Crystals that contain zinc: minimum direct gaps

The values of minimum direct gaps in the table come from HSE06+D3(BJ)-ATM calculations in the unnamed code on 9 crystals that contain zinc. The crystal structures stem from an earlier PBEsol relaxation. The column for mean atomic mass follows directly from each formula and involves no calculation of the crystal.

| crystal | structure | mean atomic mass (u) | minimum direct gap (eV) |
|---|---|---|---|
| Zn3HgTeS3 | Cm | 77.6 | 0.95 |
| ZnO | wurtzite | 40.7 | 2.53 |
| Mg2Zn3S5 | R3m | 40.5 | 3.62 |
| Mg2Zn3Se5 | R3m | 64.0 | 2.71 |
| ScZnAlO4 | R3m | 28.8 | 5.10 |
| Mg2Zn3Te5 | R3m | 88.3 | 2.43 |
| Zn5Se2S3 | Cm | 58.1 | 2.92 |
| MgZnSe2 | R3m | 61.9 | 2.76 |
| Mg3ZnO4 | Cmmm | 25.3 | 5.31 |

At 5.31 eV, the minimum direct gap of Mg3ZnO4 exceeds that of every other crystal here, and at 0.95 eV, the minimum direct gap of Zn3HgTeS3 falls below all the rest. Where the mean atomic mass is higher, the minimum direct gap is usually smaller. MgZnSe2 and ZnO run against this tendency: MgZnSe2 has the higher mean atomic mass of the two (61.9 u against 40.7 u), yet its minimum direct gap, 2.76 eV, is larger than that of ZnO, 2.53 eV. Splitting the table, we find a mean minimum direct gap of 4.31 eV for the 3 crystals that contain oxygen and of 2.56 eV for all others. Along the series Mg2Zn3S5 3.62 eV, Mg2Zn3Se5 2.71 eV, Mg2Zn3Te5 2.43 eV, the minimum direct gap falls at each step down the group.